This table contains calculated values of net spin moment per atom and degree of spin polarisation near the Fermi level for 11 crystals that contain tantalum. The calculations used PBEsol and were carried out in GPAW. Mean atomic mass is listed for reference. It is determined by the formula and not by the calculations.

| crystal | net moment per atom (μB) | mean atomic mass (u) | degree of spin polarisation (%) |
|---|---|---|---|
| TiTaCo2 (P4/mmm) | 0.000 | 87 | 3.04 |
| TaCo3Ru2 (P3m1) | 0.511 | 93 | 4.62 |
| Ti2Ta (cubic Laves) | 0.495 | 92 | 6.11 |
| Ta4Cr2N3 (C2/m) | 0.204 | 97 | 6.81 |
| Ti2Ta3Sn2C3 (P3m1) | 0.092 | 91 | 27.54 |
| TaVS5 (Amm2) | 0.070 | 56 | 32.03 |
| TaCrS4 (Cmmm) | 0.440 | 60 | 37.86 |
| Ba2TaFeO6 (P4/mmm) | 0.403 | 61 | 50.17 |
| SrCaTaRuO6 (F-43m) | 0.093 | 51 | 56.84 |
| TiTaFe2 (Heusler) | 0.199 | 85 | 64.17 |
| TiTaO4 (P-4m2) | 0.148 | 49 | 81.93 |

Of all entries, TiTaO4 has the highest degree of spin polarisation near the Fermi level, 81.93 %, and TiTaCo2 the lowest, 3.04 %. A higher degree of spin polarisation near the Fermi level is mostly accompanied by a lower mean atomic mass.

Compare Ta4Cr2N3 (degree of spin polarisation near the Fermi level 6.81 %, mean atomic mass 97 u) with TiTaCo2 (degree of spin polarisation near the Fermi level 3.04 %, mean atomic mass 87 u). Here the crystal with the higher degree of spin polarisation near the Fermi level has the higher mean atomic mass. The comparison of TiTaFe2 with TaVS5 gives a further deviation. Although the degree of spin polarisation near the Fermi level of TiTaFe2 is higher (64.17 % against 32.03 %), the mean atomic mass of TiTaFe2 is higher (85 u against 56 u). Splitting the table into the 3 crystals that contain oxygen and the remainder gives mean degrees of spin polarisation near the Fermi level of 62.98 % and 22.77 %, respectively.